Crystals of space group R3m that contain phosphorus: band gap and lattice parameter a

We look at the band gap and lattice parameter a of 11 crystals of space group R3m that contain phosphorus. The numbers are calculated, not measured. The method is r2SCAN+rVV10, and the program is the unnamed code.

```
crystal      band gap (eV)   a (Å)
Al3GaAs2P2           1.696  3.9350
AlGa3As2P2           1.550  3.9261
AlInP2               1.503  4.0101
BP                   0.983  3.2021
Ga3B2P5              0.773  3.5924
Al4SbAsP2            0.542  4.0169
SiPbP2               0.513  3.7420
In5As3P2             0.422  4.2444
Ga2In3As3P2          0.321  4.1177
Ga5Sb3P2             0.000  4.1329
In5Sb3P2             0.000  4.4301
```

A larger band gap usually means a smaller lattice parameter a in this table. The link is a tendency, not an exact one. Compare Al3GaAs2P2 with BP. The band gap of Al3GaAs2P2 is larger, 1.696 eV against 0.983 eV. But the lattice parameter a of Al3GaAs2P2 is larger, 3.9350 Å against 3.2021 Å.

We see the same break with AlInP2 and SiPbP2. For AlInP2, the band gap is 1.503 eV. For SiPbP2, it is 0.513 eV. So AlInP2 has the larger band gap of the two. Still, its lattice parameter a is larger: 4.0101 Å for AlInP2 and 3.7420 Å for SiPbP2. The mean band gap is 1.323 eV for the 4 crystals that contain aluminium. It is 0.430 eV for the others.